Crystals of space group Imm2 that contain selenium: minimum direct gaps

For 6 crystals of space group Imm2 that contain selenium, the minimum direct gaps were computed at the r2SCAN level with GPAW. The results are collected in the table. Structural relaxation was carried out in advance with PBEsol. Mean atomic masses are obtained from the formulas alone and were not calculated. It cannot be concluded from calculations of this kind that all of these crystals can be made. Some exist only on paper.

```
crystal      mean atomic mass (u)  minimum direct gap (eV)
SnPb2TeSe2                 136.44                    0.176
ZnCd2Se3                    87.85                    1.235
Sc2GeTe2Se2                 82.24                    0.582
Zn5Te2Se3                   81.90                    1.421
Zn3TeSeS                    72.46                    1.678
Mg3TeSeS                    51.92                    2.721
```

Of all entries, the minimum direct gap is largest for Mg3TeSeS (2.721 eV) and smallest for SnPb2TeSe2 (0.176 eV). The minimum direct gap is mostly smaller where the mean atomic mass is higher. This tendency is not followed by ZnCd2Se3 and Sc2GeTe2Se2. Although ZnCd2Se3 has the higher mean atomic mass (87.85 u against 82.24 u), its minimum direct gap is larger (1.235 eV against 0.582 eV).